Below are the transverse speed of sound, minimum optical phonon frequency, bulk modulus and formation energy for 12 crystals that contain lanthanum, calculated with PET-OMAD-S as implemented in UPET.

| crystal | structure | transverse speed of sound (km/s) | min. optical phonon at Γ (cm⁻¹) | bulk modulus (GPa) | formation energy (eV/atom) |
|---|---|---|---|---|---|
| LaSc4InN6 | C2/m | 3.895 | 77.84 | 160.0 | −1.4490 |
| LaScP | I4/mmm | 2.768 | 108.65 | 73.9 | −1.0633 |
| LaGa2 | P6/mmm | 2.430 | −40.16 | 66.6 | −0.6419 |
| La2ZnSi | Amm2 | 2.387 | 90.62 | 56.9 | −0.5493 |
| La2SiGe | Amm2 | 1.909 | 90.30 | 66.8 | −0.8249 |
| LaAgSb2 | P4/nmm | 1.896 | 47.84 | 66.5 | −0.7427 |
| LaHfPt2 | Amm2 | 1.499 | 57.47 | 101.2 | −0.9696 |
| La2Hg3Pt3 | Amm2 | 1.345 | 42.12 | 84.2 | −0.6857 |
| LaTl3 | Cu3Au type | 1.298 | 55.32 | 47.6 | −0.3379 |
| LaHg3 | Cu3Au type | 1.092 | 43.36 | 48.0 | −0.4456 |
| La3SiI5 | P-1 | 1.010 | 14.94 | 11.6 | −1.3017 |
| LaPb3 | Cu3Au type | 0.902 | 50.79 | 44.5 | −0.3722 |

LaSc4InN6 has the highest transverse speed of sound in the table at 3.895 km/s, while LaPb3 has the lowest at 0.902 km/s. Crystals with a higher transverse speed of sound tend to have a higher bulk modulus as well, though the trend is not strict. This does not hold for LaGa2 and LaHfPt2: the transverse speed of sound of LaGa2 is higher (2.430 km/s compared with 1.499 km/s), but its bulk modulus is lower, 66.6 GPa against 101.2 GPa. Where the phonon frequencies in this table come out negative, they stand for imaginary modes. That tells you the structure is not stable in this form.